For 8 crystals of space group P4/m that contain oxygen we computed the band gaps with PBE in GPAW, and the results are collected in the table. The crystal structures were relaxed beforehand with PBEsol, a different method from the one used for these values. The mean atomic mass is included for reference and is simply worked out from the formula of each crystal.

```
crystal        mean atomic mass (u)  band gap (eV)
Na2TaNbO6                     41.58           1.99
Li2WSnO6                      41.24           2.08
Sr2HfTiO6                     49.76           2.51
Sr4ZrHf2TiO12                 51.93           2.85
Sr4Ta2AlGaO12                 50.05           3.04
Sr2ZrSnO6                     48.12           3.40
Sr2ZrHfO6                     54.09           3.52
Sr2HfSnO6                     56.84           3.62
```

There is a tendency in the table: a larger band gap mostly comes with a higher mean atomic mass. The tendency does not hold for Sr2ZrSnO6 and Sr4ZrHf2TiO12. The band gap of Sr2ZrSnO6 is larger, 3.40 eV compared with 2.85 eV, but its mean atomic mass, 48.12 u, is lower than that of Sr4ZrHf2TiO12, 51.93 u. The mean band gap is 3.26 eV among the 3 crystals that contain zirconium and 2.65 eV among the rest.

With PBE, calculated band gaps usually come out smaller than those found by measurement.